The table below lists elastic constant C13, Young's modulus and maximum zone-centre phonon frequency without LO shift for 6 crystals of space group R3m that contain arsenic, calculated with PET-OMat-S+D3(BJ) in UPET.

| crystal | C13 (GPa) | Young's modulus (GPa) | max. phonon at Γ, no LO shift (cm⁻¹) |
|---|---|---|---|
| Al4GaAs5 | 37.0 | 101.3 | 388.50 |
| GaAlAs2 | 35.2 | 100.6 | 361.48 |
| Ga4In3As7 | 33.1 | 75.1 | 259.97 |
| Mg2AsCl | 16.5 | 24.3 | 331.30 |
| Mg2AsBr | 13.5 | 26.9 | 340.15 |
| Mg2AsI | 8.4 | 25.2 | 350.45 |

Of all entries, Al4GaAs5 shows the highest Young's modulus and Mg2AsCl the lowest: 101.3 GPa against 24.3 GPa. Elastic constant C13 and Young's modulus tend to rise together: where elastic constant C13 is higher, Young's modulus is usually higher. Mg2AsCl and Mg2AsBr run against this tendency. Mg2AsCl has the higher elastic constant C13, 16.5 GPa against 13.5 GPa, yet its Young's modulus is lower: 24.3 GPa against 26.9 GPa. Averaged over the 3 crystals that contain gallium, Young's modulus is 92.3 GPa. Over the other crystals it is 25.5 GPa.